Computed net spin moment per atom, degree of spin polarisation near the Fermi level, density of states near the Fermi level and volume per atom of crystals that contain iron

We calculated net spin moment per atom, degree of spin polarisation near the Fermi level, density of states near the Fermi level and volume per atom for 6 crystals that contain iron. The method was LDA, and the program was GPAW.

\begin{tabular}{lrrrrr}
\hline
crystal & structure & net moment per atom (μB) & degree of spin polarisation (\%) & DOS within 0.2 eV of the Fermi level (states/eV per atom) & volume per atom (Å³) \\
\hline
FeNi4 & Immm & 0.972 & 66 & 1.20 & 10.176 \\
Sr2FeCoO6 & Fm-3m & 0.533 & 61 & 0.42 & 10.438 \\
Ba2FeCoO6 & Fm-3m & 0.596 & 59 & 0.48 & 11.415 \\
Ca2FeCoO6 & Fm-3m & 0.523 & 57 & 0.38 & 9.882 \\
AlFe3H & Pm-3m & 1.119 & 45 & 1.06 & 9.265 \\
FeRu & CsCl type & 1.294 & 32 & 1.25 & 11.997 \\
\hline
\end{tabular}

For the density of states near the Fermi level, Ca2FeCoO6 marks the low end of the table and FeRu the high end. On the whole, the density of states near the Fermi level follows the net spin moment per atom upward. The tendency does not hold for AlFe3H and FeNi4. AlFe3H has a larger net spin moment per atom (1.119 μB vs. 0.972 μB). Its density of states near the Fermi level is nonetheless lower (1.06 states/eV per atom vs. 1.20 states/eV per atom). Each step down the group in Ca2FeCoO6 0.38 states/eV per atom, Sr2FeCoO6 0.42 states/eV per atom, Ba2FeCoO6 0.48 states/eV per atom brings a rise in the density of states near the Fermi level.